Crystals of space group P-6m2 that contain selenium: maximum zone-centre phonon frequency without LO shift, lattice parameter a and minimum optical phonon frequency

We calculated the maximum zone-centre phonon frequency without LO shift, lattice parameter a and minimum optical phonon frequency of 9 crystals of space group P-6m2 that contain selenium with SevenNet-0, using SevenNet 0.13.0. The results are given in the table.

```
crystal     max. phonon at Γ, no LO shift (cm⁻¹)  a (Å)  min. optical phonon at Γ (cm⁻¹)
Ta2SeC                                    360.82   3.24                             75.1
Ti4TeSe3                                  254.17   3.47                             73.1
Cd2SeS                                    214.80   3.98                             49.4
ZrTaSe2                                   244.02   3.42                             38.8
TaCdSe2                                   257.59   3.45                             37.0
MgPbSeS                                   308.14   3.97                             26.4
TaPbSe2                                   238.30   3.48                             17.6
HgPb5Se2S4                                242.77   5.13                             12.4
AlGaIn2Se6                                323.16   4.28                            -77.0
```

Where the minimum optical phonon frequency is higher, the lattice parameter a is usually smaller. For Ti4TeSe3 and ZrTaSe2 the order is not as expected. Ti4TeSe3 has a higher minimum optical phonon frequency (73.1 cm⁻¹ against 38.8 cm⁻¹) and a larger lattice parameter a (3.47 Å against 3.42 Å).

A negative entry in the phonon table marks an imaginary frequency. The corresponding structure is therefore not stable in the form shown.